The table below lists the distance to the site's neighbours and change in volume per atom of 11 point defects in crystals that contain gold, all of which I calculated with PET-OMat-S in UPET.

| crystal | crystal structure | defect | mean distance to neighbours (Å) | change in volume (%) |
|---|---|---|---|---|
| NaAuTe | P6_3/mmc | Zn-doped, cell of 24 atoms | 2.745 | -0.84 |
| Ta3Au | Pm-3n | Nb-doped, cell of 32 atoms | 3.045 | 0.02 |
| Al2Au | antifluorite | Zn-doped, cell of 24 atoms | 2.612 | -0.40 |
| Cu3Au3Sn2 | Amm2 | 16.7% Zn | 2.906 | -0.04 |
| AuBr | Fddd | 25% S, +2% biaxial strain in the (110) plane | 2.246 | -5.65 |
| MgAu2Sn2Pb | R3m | Bi-doped, cell of 24 atoms | 3.288 | 0.01 |
| Ni7Au | Fm-3m | Co-doped, cell of 32 atoms | 2.463 | -2.02 |
| NbAu3Te4 | P-43m | Cd-doped, cell of 32 atoms | 2.828 | 1.14 |
| Au5Sn | R32 | 12.5% Pt | 2.929 | -1.04 |
| TiAu | P4/nmm | Zr-doped, cell of 32 atoms | 3.046 | 1.15 |
| AgAu3 | Cu3Au type | Cd-doped, cell of 32 atoms | 2.951 | 0.38 |

I found the largest change in volume per atom for Zr-doped TiAu, at 1.15 %, while the smallest belongs to AuBr with 25% S, at -5.65 %. There is a rough trend in the table. The crystals with a larger distance to the site's neighbours usually also have a larger change in volume per atom. An example that breaks the pattern is Bi-doped MgAu2Sn2Pb compared with Cd-doped NbAu3Te4. Its distance to the site's neighbours (3.288 Å) is larger than that of Cd-doped NbAu3Te4 (2.828 Å), and still its change in volume per atom (0.01 %) is smaller than the 1.14 % of Cd-doped NbAu3Te4.